### Calculated distance to the site's neighbours and maximum atomic spin moment for point defects in crystals that contain indium

Calculations with PBEsol in VASP provide the distance to the site's neighbours and maximum atomic spin moment of the 10 point defects in crystals that contain indium compiled below.

\begin{tabular}{lrrrr}
\hline
crystal & crystal structure & defect & mean distance to neighbours (Å) & max. spin moment of an atom (μB) \\
\hline
ScAl2InN4 & I-4 & 12.5\% Cd, −1\% biaxial strain in the (001) plane & 2.2036 & 0.13 \\
Ga3InO6 & Cm & 16.7\% N & 1.9109 & 0.55 \\
ScAl4InN6 & Cm & Pb-doped, cell of 36 atoms & 2.2527 & 0.14 \\
Ga3InP4 & P-43m & Co-doped, cell of 32 atoms & 2.1993 & 1.27 \\
In2O3 & R-3c & Zn-doped, cell of 30 atoms & 2.1212 & 0.12 \\
Na3In2CoO6 & C2/m & 16.7\% N & 1.8225 & 0.57 \\
MgAlInO4 & R3m & Au-doped, cell of 28 atoms & 2.1892 & 0.46 \\
InFe3O6 & R3 & Co-doped, cell of 40 atoms & 1.9248 & 3.73 \\
Ga2InAs3 & I-4m2 & Ti-doped, cell of 30 atoms & 2.4836 & 0.69 \\
In & I4/mmm & 12.5\% Gd & 3.2811 & 6.78 \\
\hline
\end{tabular}

Among the entries, the largest maximum atomic spin moment belongs to In with 12.5% Gd, at 6.78 μB, and the smallest to Zn-doped In2O3, at 0.12 μB. No clear relation between maximum atomic spin moment and distance to the site's neighbours is apparent in this table.